### The transverse speed of sound, minimum optical phonon frequency and formation energy of crystals of three elements

The table lists the transverse speed of sound, minimum optical phonon frequency and formation energy of 9 crystals of three elements, calculated with optB88-vdW in SIESTA.

<table>
<tr><th>crystal</th><th>structure</th><th>transverse speed of sound (km/s)</th><th>min. optical phonon at Γ (cm⁻¹)</th><th>formation energy (eV/atom)</th></tr>
<tr><td>BaSrF4</td><td>R-3m</td><td>2.550</td><td>80</td><td>-4.40</td></tr>
<tr><td>TiTaN2</td><td>Imm2</td><td>4.353</td><td>220</td><td>-1.70</td></tr>
<tr><td>KPbCl3</td><td>cubic perovskite</td><td>1.652</td><td>-63</td><td>-1.69</td></tr>
<tr><td>KHgCl3</td><td>cubic perovskite</td><td>1.734</td><td>-34</td><td>-1.45</td></tr>
<tr><td>RbHgBr3</td><td>cubic perovskite</td><td>1.461</td><td>15</td><td>-1.42</td></tr>
<tr><td>Al4PN3</td><td>Cm</td><td>5.313</td><td>149</td><td>-1.25</td></tr>
<tr><td>Sc4GeTe7</td><td>P-3m1</td><td>2.138</td><td>26</td><td>-1.08</td></tr>
<tr><td>CdHgS2</td><td>P3m1</td><td>1.487</td><td>26</td><td>-0.58</td></tr>
<tr><td>TaNbAs2</td><td>Imm2</td><td>3.005</td><td>126</td><td>-0.52</td></tr>
</table>

Al4PN3 has the highest transverse speed of sound in the table at 5.313 km/s, while RbHgBr3 has the lowest at 1.461 km/s. In most cases, the minimum optical phonon frequency is higher where the transverse speed of sound is higher.

The trend does not hold for KPbCl3 and RbHgBr3. Although the transverse speed of sound of KPbCl3 is higher (1.652 km/s versus 1.461 km/s), its minimum optical phonon frequency, -63 cm⁻¹, is lower than that of RbHgBr3, 15 cm⁻¹. Another counterexample involves KHgCl3 and CdHgS2. Although KHgCl3 has the higher transverse speed of sound of the two (1.734 km/s against 1.487 km/s), its minimum optical phonon frequency of -34 cm⁻¹ is lower than the value of 26 cm⁻¹ for CdHgS2. The mean transverse speed of sound is 1.561 km/s among the 3 crystals that contain mercury and 3.168 km/s among the others. Where the tabulated phonon frequency is negative, it stands for an imaginary frequency. This signals that the structure cannot remain stable in this form.